Listed here are 13 zinc-doped crystals together with their substitution energy, change in volume per atom and distance to the site's neighbours, which were computed with PET-OMat-S using UPET 0.3.1.

| crystal | crystal structure | defect | substitution energy (eV) | change in volume (%) | mean distance to neighbours (Å) |
|---|---|---|---|---|---|
| Ga2CdO4 | spinel | Zn-doped, cell of 28 atoms | 2.46 | 0.875 | 2.137 |
| Ti2MnOs | Heusler | Zn-doped, cell of 32 atoms | −0.05 | 0.708 | 2.701 |
| Zr2Cu | I4/mmm | Zn-doped, cell of 27 atoms | −0.13 | 0.618 | 2.984 |
| Ti3IrSi4 | Pm | Zn-doped, cell of 32 atoms | 0.69 | 0.442 | 2.605 |
| NiPdSi2 | Pmn2_1 | Zn-doped, cell of 32 atoms | 0.15 | 0.301 | 2.586 |
| PtSi | Pnma | Zn-doped, cell of 32 atoms | 2.09 | 0.200 | 2.685 |
| Ga4PN3 | P3m1 | Zn-doped, cell of 32 atoms | 0.31 | −0.036 | 2.061 |
| Mg2AlAgTe4 | I-42m | Zn-doped, cell of 40 atoms | 0.37 | −0.059 | 2.669 |
| LiAg | R-3m | Zn-doped, cell of 32 atoms | −0.03 | −0.131 | 2.843 |
| CuPt | R-3m | Zn-doped, cell of 32 atoms | −0.23 | −0.346 | 2.682 |
| HfCo4Ge6 | I-42m | Zn-doped, cell of 33 atoms | 0.03 | −0.415 | 2.435 |
| ScPO4 | I-4 | Zn-doped, cell of 24 atoms | 7.24 | −0.997 | 1.928 |
| Cu2HgSiTe4 | I-42m | Zn-doped, cell of 40 atoms | −0.51 | −1.047 | 2.712 |

Of all the crystals in the table, Zn-doped ScPO4 shows the highest substitution energy (7.24 eV) and Zn-doped Cu2HgSiTe4 the lowest (−0.51 eV). In general, a larger distance to the site's neighbours goes along with a lower substitution energy in this set. The tendency does not hold for every pair. Zn-doped PtSi has the larger distance to the site's neighbours (2.685 Å against 2.435 Å for Zn-doped HfCo4Ge6), yet its substitution energy of 2.09 eV is higher than that of Zn-doped HfCo4Ge6, at 0.03 eV. Defect energies are for neutral defects, with the atoms added or removed exchanged with the pure elements.